## Overview of work function, density of states near the Fermi level, surface energy and maximum atomic spin moment in films that contain platinum

For 14 films that contain platinum, the work function, density of states near the Fermi level, surface energy and maximum atomic spin moment were calculated with PBEsol in GPAW 26.7.0. The results are given below.

```json
[
  {"crystal": "VPtSi(10-10)", "crystal structure": "P6_3/mmc", "film": "10.9 Å", "work function (eV)": 5.092, "DOS within 0.2 eV of the Fermi level (states/eV per atom)": 0.930, "surface energy (J/m²)": 1.896, "max. spin moment of an atom (μB)": 0.47},
  {"crystal": "NiPt(11-20)", "crystal structure": "R-3m", "film": "5.4 Å", "work function (eV)": 5.097, "DOS within 0.2 eV of the Fermi level (states/eV per atom)": 1.800, "surface energy (J/m²)": 2.404, "max. spin moment of an atom (μB)": 0.94},
  {"crystal": "Co4NiPt2(100)", "crystal structure": "C2/m", "film": "8.5 Å", "work function (eV)": 4.983, "DOS within 0.2 eV of the Fermi level (states/eV per atom)": 1.242, "surface energy (J/m²)": 2.452, "max. spin moment of an atom (μB)": 1.92},
  {"crystal": "CoCuPt(11-20)", "crystal structure": "P3m1", "film": "4.0 Å", "work function (eV)": 4.963, "DOS within 0.2 eV of the Fermi level (states/eV per atom)": 1.268, "surface energy (J/m²)": 2.238, "max. spin moment of an atom (μB)": 1.98},
  {"crystal": "CoPt(11-20)", "crystal structure": "WC type", "film": "8.0 Å", "work function (eV)": 5.084, "DOS within 0.2 eV of the Fermi level (states/eV per atom)": 1.333, "surface energy (J/m²)": 2.468, "max. spin moment of an atom (μB)": 2.02},
  {"crystal": "FeCoPt(100)", "crystal structure": "Imm2", "film": "3.9 Å", "work function (eV)": 4.718, "DOS within 0.2 eV of the Fermi level (states/eV per atom)": 1.255, "surface energy (J/m²)": 2.486, "max. spin moment of an atom (μB)": 2.92},
  {"crystal": "Fe2PdPt(110)", "crystal structure": "Pmmm", "film": "6.5 Å", "work function (eV)": 5.015, "DOS within 0.2 eV of the Fermi level (states/eV per atom)": 0.865, "surface energy (J/m²)": 2.035, "max. spin moment of an atom (μB)": 2.97},
  {"crystal": "Fe2CoPt(001)", "crystal structure": "Cmcm", "film": "6.1 Å", "work function (eV)": 4.884, "DOS within 0.2 eV of the Fermi level (states/eV per atom)": 0.877, "surface energy (J/m²)": 2.168, "max. spin moment of an atom (μB)": 3.02},
  {"crystal": "FeNi2Pd2Pt(100)", "crystal structure": "C2", "film": "4.3 Å", "work function (eV)": 5.191, "DOS within 0.2 eV of the Fermi level (states/eV per atom)": 1.154, "surface energy (J/m²)": 1.796, "max. spin moment of an atom (μB)": 3.08},
  {"crystal": "CrPtSb2(10-10)", "crystal structure": "P-3m1", "film": "3.6 Å", "work function (eV)": 4.829, "DOS within 0.2 eV of the Fermi level (states/eV per atom)": 0.642, "surface energy (J/m²)": 0.835, "max. spin moment of an atom (μB)": 3.34},
  {"crystal": "MnCoNiPt(110)", "crystal structure": "Pmm2", "film": "8.5 Å", "work function (eV)": 5.031, "DOS within 0.2 eV of the Fermi level (states/eV per atom)": 1.138, "surface energy (J/m²)": 2.073, "max. spin moment of an atom (μB)": 3.57},
  {"crystal": "MnFeCoPt(110)", "crystal structure": "P4mm", "film": "8.0 Å", "work function (eV)": 4.898, "DOS within 0.2 eV of the Fermi level (states/eV per atom)": 0.913, "surface energy (J/m²)": 2.318, "max. spin moment of an atom (μB)": 3.71},
  {"crystal": "MnPtAs(110)", "crystal structure": "half-Heusler", "film": "10.5 Å", "work function (eV)": 4.660, "DOS within 0.2 eV of the Fermi level (states/eV per atom)": 0.389, "surface energy (J/m²)": 1.287, "max. spin moment of an atom (μB)": 3.80},
  {"crystal": "Mn2PdPt(110)", "crystal structure": "Pmmm", "film": "6.6 Å", "work function (eV)": 4.695, "DOS within 0.2 eV of the Fermi level (states/eV per atom)": 0.534, "surface energy (J/m²)": 1.626, "max. spin moment of an atom (μB)": 3.87}
]
```

Ranked by maximum atomic spin moment, the crystals largely fall in the reverse order in density of states near the Fermi level, but the match is not exact. CoPt(11-20) is an exception to this: its maximum atomic spin moment is larger than that of VPtSi(10-10) (2.02 μB against 0.47 μB), yet its density of states near the Fermi level is higher (1.333 states/eV per atom against 0.930 states/eV per atom). Splitting the table, the 4 crystals that contain manganese give a mean maximum atomic spin moment of 3.74 μB and the others a mean of 2.27 μB.